# Maximum atomic spin moment and density of states near the Fermi level for a set of point defects in crystals that contain cobalt

Below are maximum atomic spin moment and density of states near the Fermi level of 9 point defects in crystals that contain cobalt. They come from PBE calculations run in GPAW 26.7.0.

| crystal | crystal structure | defect | max. spin moment of an atom (μB) | DOS within 0.4 eV of the Fermi level (states/eV per atom) |
|---|---|---|---|---|
| Fe2Co21B6 | Fm-3m | B vacancy, cell of 28 atoms | 2.8 | 1.10 |
| FeCoNi | I4mm | Ni vacancy, cell of 26 atoms | 2.7 | 1.10 |
| Al6Co5Ru | P4/mmm | Mn-doped, cell of 24 atoms | 2.1 | 0.48 |
| YCo4Si | P-6m2 | 25% Bi | 1.5 | 1.17 |
| Co9S8 | Fm-3m | S vacancy (4-fold site), cell of 33 atoms | 1.2 | 0.68 |
| Co2Si | Pnma | In-doped, cell of 24 atoms | 0.7 | 1.03 |
| Co3S4 | Fd-3m | Zn-doped, cell of 28 atoms | 0.7 | 0.61 |
| Al2CoRh | P4/mmm | Rh vacancy, cell of 31 atoms | 0.4 | 0.39 |
| AlCo | CsCl type | Co vacancy, cell of 31 atoms | 0.1 | 0.46 |

Of all entries, YCo4Si with 25% Bi has the highest density of states near the Fermi level (1.17 states/eV per atom). The Rh vacancy in Al2CoRh has the lowest (0.39 states/eV per atom). Where the density of states near the Fermi level is higher, the maximum atomic spin moment is usually larger too. One exception involves In-doped Co2Si and Mn-doped Al6Co5Ru. Of the two, In-doped Co2Si has the higher density of states near the Fermi level, 1.03 states/eV per atom to 0.48 states/eV per atom. Its maximum atomic spin moment, at 0.7 μB, is smaller than the 2.1 μB of Mn-doped Al6Co5Ru.